Results for crystals of the CdI2 type: mean nearest-neighbour distance and density

With r2SCAN+D3(BJ)-ATM in the unnamed plane-wave code, the mean nearest-neighbour distance and density were calculated for 7 crystals of the CdI2 type, and the table collects the results. No calculation is needed for the mean atomic mass, which follows from the formula.

| crystal | mean nearest-neighbour distance (Å) | mean atomic mass (u) | density (g/cm³) |
|---|---|---|---|
| ZrSe2 | 2.69 | 83.06 | 5.352 |
| RuSe2 | 2.48 | 86.34 | 7.377 |
| HfS2 | 2.54 | 80.87 | 5.955 |
| SnSe2 | 2.71 | 92.22 | 5.769 |
| SnS2 | 2.57 | 60.94 | 4.355 |
| HfSe2 | 2.67 | 112.14 | 7.313 |
| PtS2 | 2.39 | 86.40 | 7.565 |

The density and the mean nearest-neighbour distance tend to move in opposite directions across the table. The tendency does not hold for SnSe2 and SnS2: the density of SnSe2 is higher (5.769 g/cm³ against 4.355 g/cm³), but its mean nearest-neighbour distance, 2.71 Å, is larger than that of SnS2, 2.57 Å. No crystal in the table exceeds the density of PtS2 (7.565 g/cm³), and none falls below that of SnS2 (4.355 g/cm³).